Computed density of states near the Fermi level and mean nearest-neighbour distance of films that contain hafnium

Computed values of the density of states near the Fermi level and mean nearest-neighbour distance are given for 10 films that contain hafnium. We used LDA within Quantum ESPRESSO 7.5.

| crystal | crystal structure | film | DOS within 0.2 eV of the Fermi level (states/eV per atom) | mean nearest-neighbour distance (Å) |
|---|---|---|---|---|
| HfMoCN(11-20) | P3m1 | 8.8 Å | 0.575 | 2.09 |
| HfTaN2(11-20) | P-6m2 | 7.5 Å | 0.552 | 2.10 |
| Hf3CN2(10-10) | P-3m1 | 8.3 Å | 0.341 | 2.11 |
| ZrHfN2(11-20) | P-6m2 | 7.8 Å | 0.536 | 2.14 |
| Hf3Nb2C5(001) | – | 12 Å, Nb at the surface | 0.164 | 2.16 |
| HfC(110) | rock salt | 9.7 Å | 0.322 | 2.20 |
| Zr2Hf3C5(001) | – | 12 Å, Zr at the surface | 0.161 | 2.26 |
| ZrHfC2(110) | P4/mmm | 11.5 Å | 0.194 | 2.26 |
| Hf2Ti3Si5(010) | – | 10 Å, Hf at the surface | 0.587 | 2.61 |
| Hf2Ti7(010) | Amm2 | 6.8 Å | 1.955 | 2.67 |

We find no clear trend between the density of states near the Fermi level and the mean nearest-neighbour distance. For the 6 crystals that contain carbon, the density of states near the Fermi level averages 0.293 states/eV per atom. For the others, it averages 0.907 states/eV per atom.